A comparison of mean nearest-neighbour distance and net spin moment per atom among films that contain cobalt

The following table summarises calculated mean nearest-neighbour distance and net spin moment per atom for 12 films that contain cobalt, obtained with PBEsol in the unnamed plane-wave code.

```
crystal,crystal structure,film,mean nearest-neighbour distance (Å),net moment per atom (μB)
Co2NiMo2(110),I4/mmm,3.7 Å,2.37,0.73
Co3PdRu3Si3Ge2(100),–,"14 Å, Pd at the surface",2.34,0.26
Co2CuAg(010),Cm,5.2 Å,2.36,0.88
CoCuPt2(110),Pmmm,8.6 Å,2.56,0.66
MnAlCo2(110),Heusler,6.0 Å,2.39,1.10
CoPt3(111),Cu3Au type,11.1 Å,2.66,0.72
Mn2CoNiP2(010),P2_1/m,6.8 Å,2.22,0.96
CoPt2Rh(010),C2/m,5.4 Å,2.51,0.89
Co2Pd4Si3(010),Amm2,15.5 Å,2.33,0.12
TiCo3(111),–,"8 Å, Co at the surface",2.45,0.73
Al2CoCu(110),P4/mmm,6.1 Å,2.45,0.06
Fe3CoNiPd(010),Cm,3.6 Å,2.38,1.97
```

Comparing the net spin moment per atom with the mean nearest-neighbour distance across the table reveals no clear trend.